# Change in volume per atom and substitution energy of point defects in crystals that contain arsenic from calculation

In what follows, 14 point defects in crystals that contain arsenic are compared by their change in volume per atom and substitution energy, all calculated with r2SCAN in VASP.

| crystal | crystal structure | defect | change in volume (%) | substitution energy (eV) |
|---|---|---|---|---|
| GaIn7As8 | Pmm2 | N-doped, cell of 32 atoms | -3.57 | 1.926 |
| Al2SbAs | R3m | Ge-doped, cell of 28 atoms | -1.82 | 0.863 |
| TaNb3As2P2 | Cm | Mo-doped, cell of 24 atoms | -0.87 | 1.020 |
| Si3As4 | P-43m | P-doped, cell of 28 atoms | -0.86 | -0.106 |
| MgSiAs2 | I-42d | P-doped, cell of 32 atoms | -0.76 | -0.169 |
| AlIn4Sb4As | R3m | Cd-doped, cell of 30 atoms | -0.53 | 0.639 |
| Ga3SbAs2 | P3m1 | Sn-doped, cell of 24 atoms | -0.48 | 0.741 |
| Al4SbAs3 | Pmm2 | Bi-doped, cell of 32 atoms | 0.47 | 0.646 |
| SrAgAs | P6_3/mmc | Mg-doped, cell of 24 atoms | 0.85 | 0.512 |
| Al6AsP5 | Cm | Ge-doped, cell of 36 atoms | 0.90 | 2.741 |
| Ag3AsSe4 | I-42m | Cd-doped, cell of 32 atoms | 0.90 | -0.747 |
| AlGa5As6 | P3m1 | Hg-doped, cell of 36 atoms | 1.08 | 1.772 |
| MgSnAsP | I2_12_12_1 | Bi-doped, cell of 32 atoms | 1.24 | 1.348 |
| Rb3As | P6_3/mmc | Ge-doped, cell of 24 atoms | 2.11 | 2.251 |

The change in volume per atom ranges from -3.57 % for N-doped GaIn7As8 to 2.11 % for Ge-doped Rb3As. Within this set, knowing the change in volume per atom gives no clear indication of the substitution energy. The defects are neutral, and their energies are for atoms exchanged with the pure elements.